A table of maximum shift of a host atom and maximum gap near the Fermi level for lithium interstitials

We used VASP with PBE to calculate the maximum shift of a host atom and maximum gap near the Fermi level of 9 lithium interstitials, and the table summarizes what came out.

```
crystal,crystal structure,defect,max. shift of a host atom (Å),max. gap near the Fermi level (eV)
BaZnPF,P4/nmm,"Li interstitial, cell of 33 atoms",0.452,0.34
SiO2,C2,"Li interstitial, cell of 25 atoms",0.160,5.22
BaPt2S3,P4_12_12,"Li interstitial, cell of 25 atoms",0.845,1.01
Zn2GeSnO6,R3,"Li interstitial, cell of 41 atoms",0.423,1.06
Mg3CdS4,Pm-3m,"Li interstitial, cell of 33 atoms",0.301,0.57
PbSe,rock salt,"Li interstitial, cell of 33 atoms",0.312,0.31
CdZnS2,R3m,"Li interstitial, cell of 29 atoms",0.119,1.30
AlGaInAs3,Imm2,"Li interstitial, cell of 31 atoms",0.072,0.30
LiMnO2,Pmmn,"Li interstitial, cell of 33 atoms",0.569,0.96
```

The maximum shift of a host atom is largest for the Li interstitial in BaPt2S3 (0.845 Å) and smallest for the Li interstitial in AlGaInAs3 (0.072 Å). Sorting the crystals by maximum shift of a host atom gives no clear ordering of the maximum gap near the Fermi level.